# Computed ionisation energy, electron affinity and band gap for films that contain scandium

The ionisation energy, electron affinity and band gap reported here for 9 films that contain scandium are calculated values. They were obtained with VASP, using r2SCAN+rVV10. The geometries were not relaxed in these calculations but had been optimized earlier with PBEsol.

| crystal | crystal structure | film | ionisation energy (eV) | electron affinity (eV) | band gap (eV) |
|---|---|---|---|---|---|
| Sc2Al3N5(001) | – | 10 Å, Sc at the surface | 2.62 | 1.804 | 0.8 |
| ScAlN2(11-20) | P3m1 | 10.0 Å | 4.47 | 1.902 | 2.6 |
| BaLaScHfO6(001) | – | 9 Å, Sc at the surface | 6.10 | 2.003 | 4.1 |
| Sc2CS(11-20) | P3m1 | 5.6 Å | 3.61 | 2.340 | 1.3 |
| Sc4InN5(001) | I4/m | 6.8 Å | 4.11 | 2.538 | 1.6 |
| ScTaO4(010) | P2/c | 11.4 Å | 7.35 | 2.878 | 4.5 |
| ScPO4(110) | I4_1/amd | 7.0 Å | 8.19 | 3.465 | 4.7 |
| Sc2S3(010) | C2/m | 5.5 Å | 5.53 | 3.715 | 1.8 |
| ScGaO3(10-10) | P6_3/mmc | 5.7 Å | 6.01 | 4.171 | 1.8 |

In general, a higher ionisation energy is accompanied by a larger band gap. One deviation from the trend is found when ScGaO3(10-10) is compared with ScAlN2(11-20): with a higher ionisation energy (6.01 eV against 4.47 eV), ScGaO3(10-10) nevertheless has a band gap that is smaller (1.8 eV against 2.6 eV). A mean band gap of 3.8 eV is obtained for the 4 crystals that contain oxygen, compared with 1.6 eV for the rest.